The table lists the elastic constant C33 and bulk modulus of 8 crystals that contain sulfur, all calculated with PET-MAD-S 1.6+D3(BJ) in UPET 0.3.1.

| crystal | structure | C33 (GPa) | bulk modulus (GPa) |
|---|---|---|---|
| Al2AsPSe4S4 | P-4 | 16.9 | 18.5 |
| AlAsSe2S2 | P-4 | 17.4 | 18.7 |
| HfGeSeS3 | P3m1 | 33.1 | 36.2 |
| ZrSn3S8 | P-3m1 | 35.4 | 37.8 |
| In2SeS | P6_3mc | 43.7 | 31.4 |
| Ga4Se3S | P3m1 | 45.9 | 36.1 |
| AlInS3 | R32 | 149.4 | 95.3 |
| Zn3BeS4 | P3m1 | 173.3 | 81.8 |

Of all entries, AlInS3 shows the highest bulk modulus (95.3 GPa), while Al2AsPSe4S4 shows the lowest bulk modulus (18.5 GPa). Crystals with a higher bulk modulus mostly have a higher elastic constant C33 as well. HfGeSeS3 and In2SeS break the tendency. The bulk modulus is higher for HfGeSeS3 (36.2 GPa, against 31.4 GPa), while the elastic constant C33 is lower for HfGeSeS3 (33.1 GPa, against 43.7 GPa).